### Calculated elastic constant C44 and density of crystals with the zinc-blende structure

For 13 crystals with the zinc-blende structure, the elastic constant C44 and density were calculated with LAK. The calculations were run in VASP, and the results are collected in the table below.

| crystal | C44 (GPa) | density (g/cm³) |
|---|---|---|
| InP | 49.44 | 4.5 |
| BP | 204.92 | 2.9 |
| HfC | 78.37 | 9.8 |
| SnC | 129.76 | 6.5 |
| GaAs | 59.65 | 5.0 |
| GaN | 142.03 | 5.9 |
| SiSn | 53.17 | 4.3 |
| BAs | 159.00 | 5.1 |
| AlSb | 42.35 | 4.0 |
| AlP | 72.38 | 2.3 |
| SiGe | 77.62 | 3.8 |
| InAs | 34.05 | 5.3 |
| CdS | 21.05 | 4.5 |

- The density ranges from 2.3 g/cm³ for AlP to 9.8 g/cm³ for HfC.
- Knowing the elastic constant C44 of a crystal in this table says little about its density.
- The 3 crystals that contain phosphorus have a mean density of 3.2 g/cm³. For the others, the mean is 5.4 g/cm³.